This table covers 10 crystals that contain chlorine. Their minimum direct gap, mean nearest-neighbour distance and density come from TPSS calculations run in VASP.

| crystal | minimum direct gap (eV) | mean nearest-neighbour distance (Å) | density (g/cm³) |
|---|---|---|---|
| Cs2HfCl6 (Fm-3m) | 4.4 | 2.77 | 3.4 |
| Rb2AgSbCl6 (Fm-3m) | 2.5 | 2.89 | 3.3 |
| Rb2AgBiCl6 (Fm-3m) | 2.9 | 2.94 | 3.6 |
| Na2SnCl6 (Fm-3m) | 2.6 | 2.69 | 2.5 |
| NaLiCl2 (P4/mmm) | 5.7 | 2.72 | 2.1 |
| K2PtCl6 (Fm-3m) | 2.1 | 2.62 | 3.1 |
| Cs2PtCl6 (Fm-3m) | 2.3 | 2.67 | 3.7 |
| Cs2GeCl6 (Fm-3m) | 2.5 | 2.65 | 3.1 |
| BaCl2 (fluorite) | 6.0 | 3.18 | 3.5 |
| Ca2NCl (R-3m) | 2.4 | 2.58 | 2.8 |

The largest mean nearest-neighbour distance in the table belongs to BaCl2, at 3.18 Å, and the smallest to Ca2NCl, at 2.58 Å. Crystals with a larger mean nearest-neighbour distance mostly have a larger minimum direct gap as well. Compare Rb2AgSbCl6 with NaLiCl2: the mean nearest-neighbour distance is 2.89 Å against 2.72 Å, while the minimum direct gap is 2.5 eV against 5.7 eV, so Rb2AgSbCl6 has the smaller minimum direct gap despite the larger mean nearest-neighbour distance.